SevenNet calculations with SevenNet-0 give the formation energy and volume per atom listed here for 7 crystals that contain gallium.

```
crystal             formation energy (eV/atom)  volume per atom (Å³)
AlGa4As5 (Imm2)                        -0.3809                23.733
AlGa2As2P (Pm)                         -0.4345                22.660
Ga5As3P2 (R3m)                         -0.3768                22.505
Gd2GaAu2As (P-6m2)                     -0.9197                22.082
Zr6Ga2Co (P-62m)                       -0.4090                20.068
Al3GaS6 (Cm)                           -0.9327                19.205
GaAl3N4 (R-3m)                         -0.9917                 8.598
```

The volume per atom and the formation energy tend to rise together: a larger volume per atom mostly comes with a higher formation energy. Compare AlGa4As5 and Ga5As3P2: the volume per atom is larger for AlGa4As5 (23.733 Å³, against 22.505 Å³), but the formation energy is lower (-0.3809 eV/atom, against -0.3768 eV/atom). A similar volume per atom need not mean a similar formation energy. Ga5As3P2 has 22.505 Å³ and -0.3768 eV/atom, Gd2GaAu2As has 22.082 Å³ and -0.9197 eV/atom.